# Summary of calculated Poisson's ratio, density, maximum zone-centre phonon frequency without LO shift and shear modulus in crystals of space group Amm2 that contain phosphorus

Below are 14 crystals of space group Amm2 that contain phosphorus with their Poisson's ratio, density, maximum zone-centre phonon frequency without LO shift and shear modulus, each calculated with PBEsol using VASP.

| crystal | Poisson's ratio | density (g/cm³) | max. phonon at Γ, no LO shift (cm⁻¹) | shear modulus (GPa) |
|---|---|---|---|---|
| B4AsP3 | 0.14 | 3.6 | 790 | 153 |
| B4BiP3 | 0.18 | 5.3 | 797 | 113 |
| AlB3P4 | 0.20 | 2.8 | 735 | 98 |
| Al2B2AsP3 | 0.24 | 3.1 | 651 | 71 |
| HfPN3 | 0.34 | 5.9 | 1100 | 66 |
| ZrPN3 | 0.35 | 3.8 | 1081 | 57 |
| Ga4AsP3 | 0.24 | 4.5 | 356 | 51 |
| Al4P3N | 0.28 | 2.5 | 556 | 50 |
| Ga4As3P | 0.24 | 5.0 | 339 | 46 |
| Al4AsP3 | 0.27 | 2.7 | 426 | 44 |
| Al4As3P | 0.27 | 3.4 | 400 | 41 |
| GaIn3P4 | 0.28 | 4.6 | 339 | 36 |
| In4As3P | 0.30 | 5.4 | 294 | 27 |
| AlIn3Sb2P2 | 0.30 | 5.0 | 355 | 26 |

There is a tendency for the maximum zone-centre phonon frequency without LO shift and the shear modulus to rise together, so a higher maximum zone-centre phonon frequency without LO shift usually comes with a higher shear modulus. The trend does not hold for HfPN3 and B4AsP3. With 1100 cm⁻¹ against 790 cm⁻¹, HfPN3 has the higher maximum zone-centre phonon frequency without LO shift, and still its shear modulus, at 66 GPa, is lower than that of B4AsP3, at 153 GPa. ZrPN3 and AlB3P4 also go against the tendency. The maximum zone-centre phonon frequency without LO shift of ZrPN3 is higher (1081 cm⁻¹ against 735 cm⁻¹), but its shear modulus (57 GPa) is lower than that of AlB3P4 (98 GPa). The maximum zone-centre phonon frequency without LO shift spans from 294 cm⁻¹ for In4As3P to 1100 cm⁻¹ for HfPN3. Along Al4As3P 400 cm⁻¹, Ga4As3P 339 cm⁻¹, In4As3P 294 cm⁻¹, where one element moves down its group and the rest stays the same, the maximum zone-centre phonon frequency without LO shift goes down at every step. Crystals that contain nitrogen, 3 in this table, average 912 cm⁻¹ in maximum zone-centre phonon frequency without LO shift, while the others average 498 cm⁻¹.